# Computed maximum shift of a host atom and outward shift of the neighbours for a set of point defects in crystals that contain oxygen

The following table contains calculated maximum shift of a host atom and outward shift of the neighbours for 12 point defects in crystals that contain oxygen. All calculations used MACE-MPA-0 and were run in MACE 0.3.16.

\begin{tabular}{lrrrr}
\hline
crystal & crystal structure & defect & max. shift of a host atom (Å) & mean outward shift of neighbours (Å) \\
\hline
ZnIn2GeO6 & R-3 & In-on-Ge antisite, cell of 40 atoms & 0.197 & 0.19 \\
Li2CuO2 & Immm & O vacancy, cell of 24 atoms & 0.258 & 0.05 \\
Sr2Li2Mg2O5 & P-3m1 & O vacancy (next to 6 Sr), cell of 32 atoms & 0.052 & 0.05 \\
Li6MoGeO8 & P2 & Li vacancy (site 5 of 6), cell of 31 atoms & 0.291 & 0.05 \\
TiIr2WO8 & Cmm2 & O vacancy (site 4 of 4), cell of 23 atoms & 0.217 & 0.01 \\
CsClO4 & F-43m & Cs vacancy, cell of 23 atoms & 0.008 & 0.01 \\
Li5TaO5 & C2/m & Li vacancy (site 1 of 3), cell of 32 atoms & 0.216 & 0.11 \\
Al4SnO8 & C2/m & O vacancy (next to 1 Al), cell of 25 atoms & 0.338 & 0.02 \\
MgZnO2 & Amm2 & O vacancy (site 6 of 6), cell of 23 atoms & 0.527 & -0.02 \\
SiGeO4 & Cmmm & O vacancy (next to 2 Ge and 1 Si), −1.5\% biaxial strain in the (001) plane, cell of 23 atoms & 0.169 & -0.07 \\
LaYAl2O6 & R32 & La-on-Y antisite, cell of 40 atoms & 0.108 & 0.11 \\
ScInCu2O4 & P-3m1 & In vacancy, −1\% biaxial strain in the (0001) plane, cell of 31 atoms & 0.141 & 0.14 \\
\hline
\end{tabular}

Within this set, the outward shift of the neighbours shows no systematic dependence on the maximum shift of a host atom. The In-on-Ge antisite in ZnIn2GeO6 shows the largest outward shift of the neighbours of all entries, 0.19 Å. At the other end of the range lies the O vacancy in SiGeO4, with -0.07 Å.